The table below lists the lattice thermal conductivity at 300 K and volume per atom of 8 crystals of space group Cmc2_1, calculated with PET-OMat-S in UPET 0.3.1. The values of the mean atomic mass derive from the formula of each crystal, not from the calculations.

| crystal | lattice thermal conductivity at 300 K (W/(m K)) | mean atomic mass (u) | volume per atom (Å³) |
|---|---|---|---|
| Al3P2N | 51 | 26.15 | 16.62 |
| MgZn2Te3 | 8 | 89.64 | 31.17 |
| Al2O3 | 30 | 20.39 | 13.54 |
| Ag2SnTe3 | 1 | 119.54 | 34.52 |
| MgZn2O3 | 25 | 33.84 | 12.35 |
| Al3PN2 | 58 | 23.32 | 13.23 |
| MgZn2S3 | 13 | 41.87 | 21.15 |
| Si2N2O | 71 | 20.04 | 12.16 |

The volume per atom is largest for Ag2SnTe3 (34.52 Å³) and smallest for Si2N2O (12.16 Å³). The data indicate an inverse tendency: where the lattice thermal conductivity at 300 K is higher, the volume per atom is mostly smaller. Not all crystals follow this pattern. The lattice thermal conductivity at 300 K is higher for Al3P2N (51 W/(m K)) than for MgZn2O3 (25 W/(m K)), whereas the volume per atom of Al3P2N (16.62 Å³) is larger than that of MgZn2O3 (12.35 Å³). Those 3 crystals that contain oxygen show a mean volume per atom of 12.68 Å³, whereas the others show 23.34 Å³.